### Calculated minimum optical phonon frequency, elastic constant C12 and volume per atom for crystals that contain gallium

I calculated the minimum optical phonon frequency, elastic constant C12 and volume per atom of 16 crystals that contain gallium with MACE-MPA-0, using MACE 0.3.16, and the table lists the results.

| crystal | min. optical phonon at Γ (cm⁻¹) | C12 (GPa) | volume per atom (Å³) |
|---|---|---|---|
| ScGaO3 (R32) | 156.08 | 140.80 | 10.991 |
| GaCoNiCu (F-43m) | 153.70 | 161.62 | 11.779 |
| Sc2AlGaO6 (P-6m2) | 119.18 | 135.49 | 10.991 |
| ScAl2GaS6 (R3) | 104.75 | 75.03 | 18.724 |
| Mg2Ga3InO8 (R-3m) | 100.70 | 107.55 | 11.364 |
| Sc4GaN5 (R-3m) | 91.47 | 113.52 | 11.103 |
| Na2GaInS4 (I-4) | 87.57 | 24.72 | 25.500 |
| AlGa3PN3 (P3m1) | 78.67 | 69.46 | 13.281 |
| Ga2CdO4 (R3m) | 76.05 | 102.57 | 12.497 |
| GaIn2As2P (I-4m2) | 65.17 | 27.89 | 26.708 |
| Ga4InSb5 (I-4) | 63.59 | 30.73 | 30.976 |
| AlGaCu2O4 (P-3m1) | 62.43 | 79.47 | 10.862 |
| GaInBN3 (P3m1) | 59.80 | 726.91 | 10.920 |
| GaCuO2 (P3m1) | 57.69 | 56.00 | 12.665 |
| Al7GaAu4 (R3m) | 39.94 | 74.07 | 18.667 |
| GaIn4As5 (R3m) | 31.09 | 37.89 | 28.605 |

Where one crystal has a higher elastic constant C12 than another, its volume per atom is usually smaller. GaCoNiCu has a higher elastic constant C12 than AlGaCu2O4 (161.62 GPa against 79.47 GPa), yet its volume per atom is larger: 11.779 Å³ against 10.862 Å³.